Calculated maximum atomic spin moment, density of states near the Fermi level and Fermi velocity of crystals of two elements

We report the maximum atomic spin moment, density of states near the Fermi level and Fermi velocity of 6 crystals of two elements. Every value results from a calculation with LDA (VWN) in FLEUR. The geometries stem from an earlier relaxation at the LDA level.

| crystal | structure | max. spin moment of an atom (μB) | DOS within 0.2 eV of the Fermi level (states/eV per atom) | mean Fermi velocity (×10⁵ m/s) |
|---|---|---|---|---|
| DyY | WC type | 4.711 | 6.58 | 0.7 |
| DyY | R-3m | 4.715 | 6.27 | 0.7 |
| FeNi | CsCl type | 2.548 | 1.58 | 2.5 |
| FePd | CsCl type | 2.906 | 1.51 | 2.8 |
| Fe3Co | Cmmm | 2.221 | 1.24 | 2.8 |
| FeCo | CsCl type | 2.607 | 0.86 | 3.3 |

A higher Fermi velocity mostly goes with a lower density of states near the Fermi level in this set.